The table below lists the formation energy, band gap and volume per atom of 13 crystals of three elements, as calculated with PBEsol in VASP.

```
crystal,formation energy (eV/atom),band gap (eV),volume per atom (Å³)
TiGaCu2 (Heusler),-0.271,0.000,13.10
ZnFe2Ru (Heusler),0.204,0.000,12.44
SmPTe (P4/nmm),-0.960,0.000,23.66
ScAgSn (half-Heusler),-0.495,0.000,22.10
NbGa2W5 (P-4m2),-0.042,0.000,15.38
Ca3In2As4 (Pnnm),-0.833,0.169,25.12
In6FeOs (Pmn2_1),0.020,0.208,21.39
Y2InN3 (I4/mmm),-1.200,0.674,13.80
K2ReCl6 (Fm-3m),-1.310,0.732,25.94
Zn6SeS5 (P31m),-0.784,1.970,19.74
GaAlN2 (Pna2_1),-1.070,3.010,10.91
La2Br3Cl3 (Pm),-2.349,3.470,27.87
LiPN2 (I-42d),-0.965,3.637,9.30
```

Comparing the columns shows that a lower formation energy mostly accompanies a larger band gap, even if the pattern has exceptions. The tendency does not hold for In6FeOs and SmPTe. Here the crystal with the larger band gap is In6FeOs (0.208 eV against 0.000 eV), but the formation energy of In6FeOs (0.020 eV/atom) is higher than that of SmPTe (-0.960 eV/atom). A mean band gap of 2.440 eV is found for the 3 crystals that contain nitrogen, and one of 0.655 eV for the remaining crystals. With PBEsol, the calculated band gaps tend to be smaller than the measured values.